# Calculated band gaps of crystals of space group Cm

revPBE+D3(BJ) calculations in CP2K gave the band gaps listed here for 13 crystals of space group Cm. Each structure was first relaxed with PBE. The mean atomic mass is not a calculated result but follows from the formula.

| crystal | band gap (eV) | mean atomic mass (u) |
|---|---|---|
| Ga3InBi4 | 0.00 | 144.99 |
| AlGaIn3Sb5 | 0.00 | 105.00 |
| AlGaIn2Sb4 | 0.00 | 101.67 |
| Ga3InSb4 | 0.00 | 101.38 |
| AlGaIn3As5 | 0.00 | 81.58 |
| Ga3InAs4 | 0.00 | 77.96 |
| Zn5Se2S3 | 1.61 | 58.10 |
| AlGaIn2P4 | 1.03 | 56.28 |
| Ga3InP4 | 0.95 | 55.99 |
| Ga3InN4 | 0.91 | 47.50 |
| AlGa5N6 | 2.11 | 38.30 |
| AlGa2InO6 | 2.15 | 37.72 |
| AlGa3O6 | 2.57 | 33.21 |

In the series Ga3InN4 0.91 eV, Ga3InP4 0.95 eV, Ga3InAs4 0.00 eV, Ga3InSb4 0.00 eV, Ga3InBi4 0.00 eV, one element moves down its group, but the band gap does not change in one direction. Broadly, mean atomic mass and band gap run opposite, so a higher mean atomic mass usually means a smaller band gap. The trend fails for Zn5Se2S3 against Ga3InN4. With the higher mean atomic mass (58.10 u against 47.50 u), Zn5Se2S3 has the larger band gap (1.61 eV against 0.91 eV). For the 10 crystals that contain indium, the band gap averages 0.50 eV. For the others it averages 2.10 eV.

Measured band gaps are usually larger than those from revPBE+D3(BJ).